### Density and volume per atom across a set of crystals of three elements

Here we look at 14 crystals of three elements. For each one, the density and volume per atom were computed with PET-OMAD-S, using UPET, and the results are collected in the table.

```
crystal            density (g/cm³)  volume per atom (Å³)
VSiC2 (R3m)                    3.9                  10.8
SrTiO3 (I4/mcm)                5.2                  11.7
TaNbN2 (Pmc2_1)                9.9                  12.7
AlIn2N3 (I-4m2)                6.1                  13.7
MgTl2C2 (P-3m1)                9.2                  16.5
SrCu2Si2 (I4/mmm)              5.3                  16.8
LiAgS (P4_2/mmc)               4.7                  17.3
Si2Ge3C (P3m1)                 4.4                  17.9
Si2Ge5C (P3m1)                 4.7                  19.1
KNbS2 (P6_3/mmc)               4.2                  19.5
InAu4Bi (R3)                  15.3                  20.1
La4PN3 (Pm-3m)                 6.3                  20.8
Y3Zn2Tl (P-3m1)                7.1                  23.4
La3ScP4 (Pm-3m)                4.8                  25.1
```

The volume per atom and the density do not follow each other in any clear way across these crystals. Density is the mean atomic mass divided by the volume per atom. With the mass in u and the volume in Å³, multiplying by 1.6605 gives the density in g/cm³. For volume per atom, the table runs from 10.8 Å³ for VSiC2 up to 25.1 Å³ for La3ScP4.